Below are band gap, mean nearest-neighbour distance and density for 17 crystals that contain beryllium. These are calculated values, obtained with AM05 in VASP.

```
crystal      structure  band gap (eV)  mean nearest-neighbour distance (Å)  density (g/cm³)
BePbS2            R-3m            0.0                                2.520            6.428
BeCu3Te4         P-43m            0.0                                2.447            6.183
BeTe       zinc blende            1.9                                2.435            5.104
La2Be3P4         P-6m2            0.0                                2.288            3.639
Be4GaRe          F-43m            0.0                                2.271            8.274
BeNi         CsCl type            0.0                                2.238            6.518
BeSe       zinc blende            2.5                                2.227            4.295
Be12Pt          I4/mmm            0.0                                2.150            4.642
BeCu3S4          P-43m            0.0                                2.137            4.196
Be4Te3O          P-43m            0.0                                2.030            5.190
Be2SiSnN4          I-4            2.9                                1.809            4.761
Be2SiSnN4         Ama2            2.2                                1.780            4.740
Be4SO3           P-43m            2.5                                1.752            2.803
BeCu3O4          P-43m            0.0                                1.749            5.554
BeO        zinc blende            6.7                                1.649            3.008
BeO           P4_2/mnm            7.2                                1.620            2.893
BeSO4              I-4            7.2                                1.500            2.388
```

In most cases, the crystal with the larger band gap has the smaller mean nearest-neighbour distance. The tendency does not hold for BeSe and BeCu3O4. Here BeSe has the larger band gap, 2.5 eV against 0.0 eV, but a larger mean nearest-neighbour distance, 2.227 Å against 1.749 Å. BePbS2 and BeSO4 mark the two ends of the mean nearest-neighbour distance range. The value is 2.520 Å for BePbS2 and 1.500 Å for BeSO4.